The table below gives the bulk modulus, minimum optical phonon frequency and Young's modulus of 8 crystals of four elements. All values were calculated with PET-OMAD-S in UPET.

```
crystal,bulk modulus (GPa),min. optical phonon at Γ (cm⁻¹),Young's modulus (GPa)
AlGaInP3 (Imm2),74.55,68,93.85
Ti2Ta2VC5 (R-3m),273.31,93,426.80
ZnAlPS (R3m),78.05,86,101.58
V2CuBiO7 (C2),59.46,41,67.46
AlIn3SbAs3 (Pmm2),53.16,49,66.69
Al2Ga2SbAs3 (P-4m2),59.16,60,84.18
SiGe2PbO8 (Cmm2),210.19,96,270.35
SnPb3Te2Se2 (C2/m),44.01,19,57.53
```

- The highest minimum optical phonon frequency in the table belongs to SiGe2PbO8, at 96 cm⁻¹. The lowest belongs to SnPb3Te2Se2, at 19 cm⁻¹.
- Crystals with a higher Young's modulus mostly have a higher minimum optical phonon frequency as well.
- One exception is Ti2Ta2VC5. Its Young's modulus is higher than that of SiGe2PbO8 (426.80 GPa against 270.35 GPa), and still its minimum optical phonon frequency, at 93 cm⁻¹, is lower than that of SiGe2PbO8, at 96 cm⁻¹.